Computed minimum optical phonon frequency, maximum zone-centre phonon frequency without LO shift and mean nearest-neighbour distance for crystals of space group Pm

The values below are calculated with SevenNet-0 in SevenNet and cover the minimum optical phonon frequency, maximum zone-centre phonon frequency without LO shift and mean nearest-neighbour distance of 10 crystals of space group Pm.

| crystal | min. optical phonon at Γ (cm⁻¹) | max. phonon at Γ, no LO shift (cm⁻¹) | mean nearest-neighbour distance (Å) |
|---|---|---|---|
| NiAg4PdSn2 | 51.01 | 166 | 2.83 |
| Al4NiPtIr2 | 68.40 | 333 | 2.54 |
| InAg7AuSn | 28.22 | 160 | 2.91 |
| HfWO5 | −56.76 | 864 | 1.93 |
| Zr2TiWSi4 | 86.45 | 382 | 2.57 |
| Ni3PtSi3Ge | 78.73 | 359 | 2.35 |
| CrW2Mo5N8 | 27.57 | 574 | 2.13 |
| Al5B3N8 | 139.56 | 938 | 1.70 |
| Ni8Si3Ge5 | 56.24 | 334 | 2.34 |
| Na2PNO6 | 25.52 | 1435 | 1.57 |

Na2PNO6 has the highest maximum zone-centre phonon frequency without LO shift in the table (1435 cm⁻¹), and InAg7AuSn has the lowest maximum zone-centre phonon frequency without LO shift (160 cm⁻¹). In most cases, the crystal with the larger mean nearest-neighbour distance has the lower maximum zone-centre phonon frequency without LO shift. Zr2TiWSi4 departs from this trend: its mean nearest-neighbour distance is larger than that of Ni8Si3Ge5 (2.57 Å against 2.34 Å), yet its maximum zone-centre phonon frequency without LO shift is higher (382 cm⁻¹ against 334 cm⁻¹). Separating the 3 crystals that contain nitrogen from the rest gives mean values of maximum zone-centre phonon frequency without LO shift of 982 cm⁻¹ and 371 cm⁻¹, respectively. We mark imaginary frequencies with a minus sign in the phonon table. Their presence shows that this form of the structure is not stable.